I ran MACE-MPA-0 calculations in MACE for 11 films that contain arsenic, and the table collects the resulting surface energy and mean nearest-neighbour distance.

```
crystal          crystal structure    film  surface energy (J/m²)  mean nearest-neighbour distance (Å)
Al2BiAs(11-20)                P3m1  10.7 Å                   0.29                               2.5429
GaIn2Sb2As(010)                 Cm   6.7 Å                   0.42                               2.5973
Li3As(111)              Cu3Au type   9.1 Å                   0.43                               2.7127
AlGaSbAs(11-20)               P3m1   4.2 Å                   0.44                               2.4916
MgAs2O6(100)              P4_2/mnm   4.5 Å                   0.45                               1.7936
AlInAs2(11-20)                 R3m   4.2 Å                   0.46                               2.4854
GaInAs2(100)                    C2   8.4 Å                   0.47                               2.5219
GaAs(110)              zinc blende  10.2 Å                   0.58                               2.4678
Ga5AsP4(11-20)                 R3m   3.9 Å                   0.63                               2.3297
NiAs2(010)                    Pnnm  14.4 Å                   0.71                               2.3557
ThCo2As2(100)               P4/nmm   4.1 Å                   1.08                               2.3817
```

The largest mean nearest-neighbour distance in the table belongs to Li3As(111) (2.7127 Å), and the smallest to MgAs2O6(100) (1.7936 Å). In most cases, a crystal whose mean nearest-neighbour distance is larger has a surface energy that is lower. GaAs(110) goes against this. Its mean nearest-neighbour distance is larger than that of MgAs2O6(100) (2.4678 Å against 1.7936 Å), yet its surface energy is higher (0.58 J/m² against 0.45 J/m²). NiAs2(010) and ThCo2As2(100) have nearly the same mean nearest-neighbour distance (2.3557 Å and 2.3817 Å), but their surface energies differ clearly, at 0.71 J/m² and 1.08 J/m².